# Calculated density of states near the Fermi level, maximum atomic spin moment, surface energy and work function of films with (010) faces

For each of 8 films with (010) faces, the table gives density of states near the Fermi level, maximum atomic spin moment, surface energy and work function. The values come from calculations with PBE, carried out in SIESTA 5.4.2.

| crystal | crystal structure | film | DOS within 0.2 eV of the Fermi level (states/eV per atom) | max. spin moment of an atom (μB) | surface energy (J/m²) | work function (eV) |
|---|---|---|---|---|---|---|
| FeCo(010) | Amm2 | 6.0 Å | 0.89 | 2.9 | 2.6 | 4.625 |
| Fe3Co(010) | Cmmm | 6.0 Å | 0.90 | 2.8 | 2.6 | 4.584 |
| MnIrSi(010) | Pnma | 3.9 Å | 0.82 | 4.1 | 2.3 | 4.548 |
| FeCoB2(010) | Amm2 | 8.6 Å | 0.82 | 2.3 | 3.4 | 4.474 |
| Co3NiCu(010) | Imm2 | 3.5 Å | 1.35 | 1.8 | 2.5 | 4.471 |
| Fe3CoNiPt(010) | Amm2 | 5.6 Å | 1.11 | 3.1 | 2.6 | 4.352 |
| TiAl2CoPt2(010) | Amm2 | 7.8 Å | 0.63 | 0.8 | 1.9 | 4.166 |
| FeNi(010) | Cmmm | 16.1 Å | 0.81 | 3.0 | 2.6 | 4.138 |

TiAl2CoPt2(010) has the smallest maximum atomic spin moment in the table, at 0.8 μB. The largest maximum atomic spin moment, 4.1 μB, is found for MnIrSi(010). The data give no consistent trend of maximum atomic spin moment with surface energy.